Below are 15 elemental crystals. We calculated their density of states near the Fermi level and Fermi velocity with SCAN, using GPAW. We did not relax the structures with the same method. The relaxation was done before, with PBEsol.

| crystal | structure | DOS within 0.2 eV of the Fermi level (states/eV per atom) | mean Fermi velocity (×10⁵ m/s) |
|---|---|---|---|
| Zr | hcp | 0.876 | 3.76 |
| Zn | hcp | 0.169 | 14.93 |
| Ag | P6_3/mmc | 0.260 | 14.26 |
| Ag | fcc | 0.254 | 14.82 |
| Mo | bcc | 0.544 | 8.68 |
| Ge | P6_3/mmc | 0.412 | 13.31 |
| Au | P6_3/mmc | 0.278 | 13.76 |
| In | Cmce | 0.212 | 7.83 |
| Pd | fcc | 1.982 | 3.03 |
| La | fcc | 1.702 | 4.69 |
| Ni | fcc | 1.123 | 3.81 |
| Cu | hcp | 0.310 | 10.12 |
| Pt | fcc | 1.616 | 4.51 |
| Li | fcc | 0.465 | 8.50 |
| Sc | bcc | 2.207 | 2.43 |

Compare the Fermi velocity and density of states near the Fermi level columns. Mostly, where the Fermi velocity is higher, the density of states near the Fermi level is lower. Not all crystals follow it. Ge has a higher Fermi velocity than In, 13.31 ×10⁵ m/s versus 7.83 ×10⁵ m/s. Its density of states near the Fermi level, however, is higher: 0.412 states/eV per atom versus 0.212 states/eV per atom.